For 12 crystals of space group R3m, the formation energy, bulk modulus and maximum zone-centre phonon frequency without LO shift were calculated with PET-OMAD-S using UPET. The values are given below.

```
crystal       formation energy (eV/atom)  bulk modulus (GPa)  max. phonon at Γ, no LO shift (cm⁻¹)
Mg2Zn3TeS4                       −0.8718               58.86                                383.95
TiTa2NbC4                        −0.7667              277.64                                695.72
MgHgTeSe                         −0.5989               40.58                                242.55
CdPb3Se3S                        −0.5194               54.33                                196.93
Al2In3P4N                        −0.2835               78.88                                684.50
Ga7SbAs6                         −0.2710               59.67                                262.85
AlGa2In2As5                      −0.2631               59.00                                354.09
Al5In2Sb2As5                     −0.2525               56.53                                361.32
In4As3P                          −0.1944               55.26                                309.00
Mo2Si5C7                          0.0004              216.97                                864.49
Si7PbC8                           0.0601              193.84                                892.18
Ge3Pb                             0.1922               47.56                                245.58
```

Of all entries, Ge3Pb has the highest formation energy, at 0.1922 eV/atom, while Mg2Zn3TeS4 has the lowest formation energy, at −0.8718 eV/atom. No clear relation between formation energy and maximum zone-centre phonon frequency without LO shift is seen in this table.

Not all of these crystals are necessarily accessible in practice. Such calculations cannot show this, and some of the structures are hypothetical.